# Table of crystals of space group C2/m with band gaps

Below are 16 crystals of space group C2/m. The columns give their band gaps. These values come from HSE06 calculations in the unnamed code. All structures had been relaxed with r2SCAN before this step. The column for mean atomic mass needs no calculation. It follows directly from the formula.

```
crystal      mean atomic mass (u)  band gap (eV)
Ti3NbMn4                     57.0           0.00
Ta6C5                       104.2           0.00
Zr6C5                        55.2           0.00
MgSn2Pb3Te6                 137.4           0.91
YSc4N5                       33.9           0.96
Mg6Te5Se                     71.9           1.17
Mg2TaN3                      45.3           2.15
Sc2AlAg3O6                   44.7           3.22
Y2ScAu3O6                    75.8           3.38
ZnCd2C3N6                    34.2           3.53
Y2ScAg3O6                    53.5           3.72
Y2ScCu3O6                    42.5           3.77
NbAlO4                       30.6           5.12
NbGaO4                       37.8           5.12
Mg2SiGeO6                    24.5           5.64
Ca2Nb2O7                     34.4           5.71
```

The series Y2ScCu3O6 3.77 eV, Y2ScAg3O6 3.72 eV, Y2ScAu3O6 3.38 eV replaces one element by the next in its group. Each step lowers the band gap. Crystals with a larger band gap mostly have a lower mean atomic mass. This is a tendency, not a strict rule. Y2ScAg3O6 and YSc4N5 go against this tendency. Y2ScAg3O6 has the larger band gap, 3.72 eV against 0.96 eV. Yet its mean atomic mass is higher, 53.5 u against 33.9 u. Consider the 8 crystals that contain oxygen. On average their band gap is 4.46 eV. The other crystals average 1.09 eV.

Calculations of this kind do not show whether all of these crystals can be made. Some exist only on paper.